### Volume per atom and density of crystals of space group I4_1/amd

The table below collects the volume per atom and density for 9 crystals of space group I4_1/amd, computed with PBE in the unnamed code. One column doesn't come from the calculations at all. The mean atomic mass follows directly from each formula. Measured volumes are usually a little smaller than those from PBE, so its densities are slightly too low.

| crystal | mean atomic mass (u) | volume per atom (Å³) | density (g/cm³) |
|---|---|---|---|
| Ba2Sr | 121 | 61.9 | 3.2 |
| Ge2Sb | 89 | 23.0 | 6.4 |
| In2P | 87 | 26.1 | 5.5 |
| RbGe2 | 77 | 30.7 | 4.2 |
| Co | 59 | 12.1 | 8.1 |
| Ge2N | 53 | 14.3 | 6.1 |
| RuC2 | 42 | 8.6 | 8.1 |
| SiO2 | 20 | 8.8 | 3.8 |
| B | 11 | 7.8 | 2.3 |

Of all the crystals here, Ba2Sr gives the largest volume per atom, 61.9 Å³, and B the smallest volume per atom, 7.8 Å³. On the whole, volume per atom and mean atomic mass go up together, in the sense that crystals whose volume per atom is larger mostly have a higher mean atomic mass. Take RbGe2 and Ge2Sb, though. The volume per atom of RbGe2 is larger, 30.7 Å³ to 23.0 Å³, but its mean atomic mass, at 77 u, is lower than the 89 u of Ge2Sb.